### Calculated distance to the site's neighbours and substitution energy of point defects in crystals that contain tungsten

Listed here are 18 point defects in crystals that contain tungsten with their distance to the site's neighbours and substitution energy, calculated with PBE+D3(BJ) in VASP 6.6.1.

```
crystal    crystal structure                                                              defect  mean distance to neighbours (Å)  substitution energy (eV)
W2SeS3                  P3m1                                           N-doped, cell of 24 atoms                             2.00                       1.7
WMo3S8                  Pmm2                                          Fe-doped, cell of 24 atoms                             2.32                       2.8
VW2MoS8                 Pmm2                                          Re-doped, cell of 24 atoms                             2.40                       1.0
NbW2MoS8               P-6m2                                           P-doped, cell of 36 atoms                             2.42                       1.9
W4TeS7                  P3m1                                           P-doped, cell of 36 atoms                             2.43                       1.5
NbWSe3S                 P3m1                                           P-doped, cell of 24 atoms                             2.43                       1.6
WSeS                   P-6m2                                           P-doped, cell of 24 atoms                             2.43                       1.6
WS2                 P6_3/mmc  Cl-doped, +3% biaxial strain in the (0001) plane, cell of 24 atoms                             2.54                       1.6
TaWSe4                 P-6m2                                          Mo-doped, cell of 24 atoms                             2.55                      -0.4
W2Mo2Se7S               P3m1                                          Nb-doped, cell of 36 atoms                             2.56                      -0.8
NbWS4                    R3m                                          Sb-doped, cell of 24 atoms                             2.59                       4.8
W2Se3S                  P3m1                                          Br-doped, cell of 24 atoms                             2.63                       1.8
W4Te3Se5                P3m1                                          Nb-doped, cell of 36 atoms                             2.66                      -1.0
WSe2                P6_3/mmc                                          Sb-doped, cell of 24 atoms                             2.68                       4.4
NbW3S8                  Pmm2                                          Te-doped, cell of 24 atoms                             2.74                       1.5
WMoSe2S2                P3m1                                           I-doped, cell of 24 atoms                             2.78                       1.5
WMo3TeS7                P3m1                                          Sb-doped, cell of 36 atoms                             2.82                       4.2
TaWSe2S2                P3m1                                          Sb-doped, cell of 36 atoms                             2.94                       1.6
```

The distance to the site's neighbours ranges from 2.00 Å for N-doped W2SeS3 to 2.94 Å for Sb-doped TaWSe2S2. The distance to the site's neighbours shows no clear trend with the substitution energy. We consider neutral defects only. The energies assume that atoms are exchanged with the pure elements.